## Copper-doped crystals: change in volume per atom and density of states near the Fermi level

The table below lists the change in volume per atom and density of states near the Fermi level of 15 copper-doped crystals, all of which were calculated with PBEsol in the unnamed code.

```json
[
  {"crystal": "V3Co", "crystal structure": "Pm-3n", "defect": "Cu-doped, cell of 32 atoms", "change in volume (%)": 0.49, "DOS within 0.4 eV of the Fermi level (states/eV per atom)": 1.10},
  {"crystal": "MnZnS2", "crystal structure": "P4/mmm", "defect": "Cu-doped, cell of 32 atoms", "change in volume (%)": -0.62, "DOS within 0.4 eV of the Fermi level (states/eV per atom)": 0.31},
  {"crystal": "Zr2Fe", "crystal structure": "I4/mcm", "defect": "Cu-doped, cell of 24 atoms", "change in volume (%)": 0.49, "DOS within 0.4 eV of the Fermi level (states/eV per atom)": 1.10},
  {"crystal": "MnFeNi2", "crystal structure": "Pmmm", "defect": "Cu-doped, cell of 32 atoms", "change in volume (%)": 0.00, "DOS within 0.4 eV of the Fermi level (states/eV per atom)": 0.98},
  {"crystal": "ZrNi3", "crystal structure": "P6_3/mmc", "defect": "Cu-doped, cell of 24 atoms", "change in volume (%)": 0.56, "DOS within 0.4 eV of the Fermi level (states/eV per atom)": 0.36},
  {"crystal": "FeCoB", "crystal structure": "Fmmm", "defect": "Cu-doped, cell of 36 atoms", "change in volume (%)": 0.17, "DOS within 0.4 eV of the Fermi level (states/eV per atom)": 0.87},
  {"crystal": "Cr3Rh", "crystal structure": "Pm-3n", "defect": "Cu-doped, cell of 32 atoms", "change in volume (%)": -0.77, "DOS within 0.4 eV of the Fermi level (states/eV per atom)": 1.34},
  {"crystal": "Ti2MnFeO6", "crystal structure": "R3", "defect": "Cu-doped, cell of 40 atoms", "change in volume (%)": -0.20, "DOS within 0.4 eV of the Fermi level (states/eV per atom)": 0.34},
  {"crystal": "AlPt3", "crystal structure": "P4/mbm", "defect": "Cu-doped, cell of 32 atoms", "change in volume (%)": -0.65, "DOS within 0.4 eV of the Fermi level (states/eV per atom)": 0.49},
  {"crystal": "FeNi3", "crystal structure": "Cu3Au type", "defect": "Cu-doped, cell of 32 atoms", "change in volume (%)": 0.29, "DOS within 0.4 eV of the Fermi level (states/eV per atom)": 0.88},
  {"crystal": "ZrRu", "crystal structure": "CsCl type", "defect": "Cu-doped, cell of 32 atoms", "change in volume (%)": 0.11, "DOS within 0.4 eV of the Fermi level (states/eV per atom)": 0.40},
  {"crystal": "CoNiPt2Si4", "crystal structure": "Pm", "defect": "Cu-doped, cell of 32 atoms", "change in volume (%)": 0.62, "DOS within 0.4 eV of the Fermi level (states/eV per atom)": 0.26},
  {"crystal": "CoNi3Si4", "crystal structure": "Pm", "defect": "Cu-doped, cell of 32 atoms", "change in volume (%)": 0.52, "DOS within 0.4 eV of the Fermi level (states/eV per atom)": 0.29},
  {"crystal": "NaFe4Sb12", "crystal structure": "Im-3", "defect": "Cu-doped, cell of 34 atoms", "change in volume (%)": 0.40, "DOS within 0.4 eV of the Fermi level (states/eV per atom)": 0.65},
  {"crystal": "Co2PdSi6", "crystal structure": "P-3m1", "defect": "Cu-doped, cell of 36 atoms", "change in volume (%)": -1.05, "DOS within 0.4 eV of the Fermi level (states/eV per atom)": 0.25}
]
```

The two ends of the range of density of states near the Fermi level are Cu-doped Cr3Rh, with the highest density of states near the Fermi level of 1.34 states/eV per atom, and Cu-doped Co2PdSi6, with the lowest density of states near the Fermi level of 0.25 states/eV per atom. There is no clear link between the change in volume per atom and the density of states near the Fermi level in the data collected here. The 3 crystals that contain silicon have a mean density of states near the Fermi level of 0.27 states/eV per atom, compared with 0.73 states/eV per atom for the rest.